**Computed shear modulus, elastic constant C11 and Poisson's ratio of selected crystals of space group R-3m**

The data set contains 13 crystals of space group R-3m. For each, the shear modulus, elastic constant C11 and Poisson's ratio were calculated with rev-vdW-DF2, using VASP.

```
crystal   shear modulus (GPa)  C11 (GPa)  Poisson's ratio
P2Te2Se                    27     114.44             0.23
As2Te2Se                   25      99.44             0.24
Sb4Se3                     23      85.49             0.26
NiBr2                      15      84.36             0.27
MgGa2Se4                   18      81.77             0.27
La2GeCl2                   16      77.56             0.26
FeCl2                      14      74.86             0.28
La2GeBr2                   14      66.10             0.26
CoCl2                      11      63.97             0.32
La2GeI2                    13      57.89             0.27
CdCl2                      11      54.91             0.30
HgCl2                       4      41.94             0.41
SnPbBr4                     7      29.25             0.31
```

- A higher shear modulus goes, for most of the crystals, with a lower Poisson's ratio.
- The tendency does not hold for MgGa2Se4 and La2GeBr2. Although the shear modulus of MgGa2Se4 is higher (18 GPa compared with 14 GPa), its Poisson's ratio, 0.27, is higher than that of La2GeBr2, 0.26.
- The 5 crystals that contain chlorine have a mean Poisson's ratio of 0.31, compared with 0.26 for the others.